The following 7 crystals that contain silicon were calculated with PBEsol in GPAW 26.7.0, and the table gives their density, mean nearest-neighbour distance, effective electron mass and minimum direct gap.

```
crystal	density (g/cm³)	mean nearest-neighbour distance (Å)	electron mass (mₑ)	minimum direct gap (eV)
Si2CO6 (C222)	2.58	1.486	0.543	5.95
SnSiO4 (C222_1)	3.61	1.693	0.542	3.02
HfSiGeO6 (P2)	3.78	1.706	0.666	4.59
HfSiN2O (Cm)	5.87	1.778	0.993	3.07
SnSiO4 (P2_1/c)	5.92	1.826	0.288	2.09
Hf2SiSnO8 (Imm2)	7.75	1.915	0.388	2.48
Ga2CdSiAs4 (I-42m)	5.15	2.424	0.030	0.34
```

A higher density mostly goes with a larger mean nearest-neighbour distance in this set. A counterexample is SnSiO4 (P2_1/c) against Ga2CdSiAs4: its density is higher (5.92 g/cm³ against 5.15 g/cm³), but its mean nearest-neighbour distance of 1.826 Å is smaller than the 2.424 Å of Ga2CdSiAs4.